### Band gaps of crystals that contain gallium, calculated

We calculated band gaps for 16 crystals that contain gallium. The runs used r2SCAN+rVV10 in VASP 6.6.1. Results are in the table. The crystal structures were relaxed beforehand with PBE. Mean atomic mass is included for reference. It is derived from the formula alone.

\begin{tabular}{lrr}
\hline
crystal & mean atomic mass (u) & band gap (eV) \\
\hline
GaIn3Bi4 (Cm) & 156.26 & 0.00 \\
GaIn2SbAs2 (I-4m2) & 95.16 & 0.00 \\
SrZrGaSb (Amm2) & 92.58 & 0.00 \\
Ga3Sb2P (I-4m2) & 80.61 & 0.22 \\
GaIn2As2P (I-4m2) & 80.03 & 0.26 \\
AlGa2SbAs2 (Cm) & 73.01 & 0.42 \\
AlGaSe3 (Cc) & 66.72 & 1.70 \\
GaInSb2N4 (R3m) & 60.51 & 0.00 \\
AlGa2InAs2N2 (P3m1) & 57.39 & 0.00 \\
Al3GaB2As6 (Cm) & 51.82 & 0.58 \\
AlGa3InP5 (R3m) & 50.58 & 1.50 \\
Ga2InN3 (Cm) & 49.38 & 0.91 \\
YGaN2 (P-4m2) & 46.66 & 0.73 \\
Al3GaIn4N8 (Pm) & 45.13 & 1.07 \\
AlGa2N3 (P3m1) & 34.74 & 2.55 \\
GaAl3N4 (Pm) & 25.84 & 3.91 \\
\hline
\end{tabular}

For crystals that contain aluminium (8 of them), the average band gap is 1.47 eV. For the others it is 0.27 eV. Crystals with a larger band gap mostly have a lower mean atomic mass. GaIn2As2P and AlGa2InAs2N2 do not fit. With 0.26 eV against 0.00 eV, GaIn2As2P has the larger band gap. Its mean atomic mass, 80.03 u, is nonetheless higher than that of AlGa2InAs2N2, 57.39 u.